Crystals that contain lithium and their computed effective electron mass and band gap

For 12 crystals that contain lithium, we calculated effective electron mass and band gap with PBE as implemented in VASP 6.6.1, and the results are collected below. The crystal structures had been relaxed beforehand, using PBEsol. The mean atomic mass in the table is not a calculated result: it follows directly from the chemical formula.

| crystal | structure | electron mass (mₑ) | band gap (eV) | mean atomic mass (u) |
|---|---|---|---|---|
| K2Li3TlI3Br3 | Cm | 0.7 | 3.41 | 76.98 |
| RbLiTa2O6 | R32 | 0.5 | 2.40 | 55.03 |
| KLiTa2O6 | Pmm2 | 0.5 | 2.19 | 50.39 |
| Li2TaNbO6 | P4/m | 0.5 | 2.09 | 38.37 |
| Li4HN | I4_1/a | 0.5 | 2.00 | 7.13 |
| Li2HgGeO4 | C222_1 | 0.4 | 1.61 | 43.89 |
| Li2S3 | Cmc2_1 | 0.6 | 1.50 | 22.01 |
| LiCuBrCl | P3m1 | 0.3 | 1.39 | 46.46 |
| LiLu4AlS8 | F-43m | 0.4 | 1.27 | 70.73 |
| LiAgP2S6 | C2 | 2.3 | 1.21 | 36.91 |
| LiCr4SbO8 | I-4m2 | 0.9 | 0.98 | 33.19 |
| LiAg2Br3 | Cmmm | 0.2 | 0.89 | 77.07 |

For these crystals, the effective electron mass does not follow the band gap in any consistent way. A mean band gap of 2.23 eV holds for the 3 crystals that contain tantalum, while the rest average 1.58 eV. The band gap runs from 0.89 eV for LiAg2Br3 up to 3.41 eV for K2Li3TlI3Br3.